## Calculated outward shift of the neighbours and maximum atomic spin moment for point defects in crystals that contain iron

Calculations with r2SCAN, performed in VASP, provide the outward shift of the neighbours and maximum atomic spin moment of the 11 point defects in crystals that contain iron tabulated below.

```
crystal   crystal structure                                      defect  mean outward shift of neighbours (Å)  max. spin moment of an atom (μB)
FeSe2                  Pnnm         Se-on-Fe antisite, cell of 24 atoms                                  0.21                               0.5
FeP2                   Pnnm          P-on-Fe antisite, cell of 24 atoms                                  0.10                               0.7
VAlFeCo               F-43m         Co-on-Fe antisite, cell of 32 atoms                                  0.01                               1.1
Al3Fe2               I4/mmm                Fe vacancy, cell of 24 atoms                                 -0.07                               1.5
ZrFe2           cubic Laves                Fe vacancy, cell of 23 atoms                                 -0.02                               2.5
BaFe2As2             I4/mmm                Fe vacancy, cell of 24 atoms                                 -0.07                               2.8
Fe                      bcc                Fe vacancy, cell of 31 atoms                                 -0.14                               2.9
FeCo              CsCl type         Fe-on-Co antisite, cell of 32 atoms                                  0.00                               3.0
FeNi2Pd              P4/mmm         Ni-on-Pd antisite, cell of 32 atoms                                 -0.05                               3.3
KFeCl4               P2_1/c  Cl vacancy (site 2 of 4), cell of 23 atoms                                  1.45                               3.9
Fe2Se3O9             P6_3/m         Fe-on-Se antisite, cell of 28 atoms                                  0.10                               4.1
```

Knowledge of the maximum atomic spin moment of a crystal in this table gives little indication of its outward shift of the neighbours. The outward shift of the neighbours ranges from -0.14 Å for the Fe vacancy in Fe to 1.45 Å for the Cl vacancy in KFeCl4.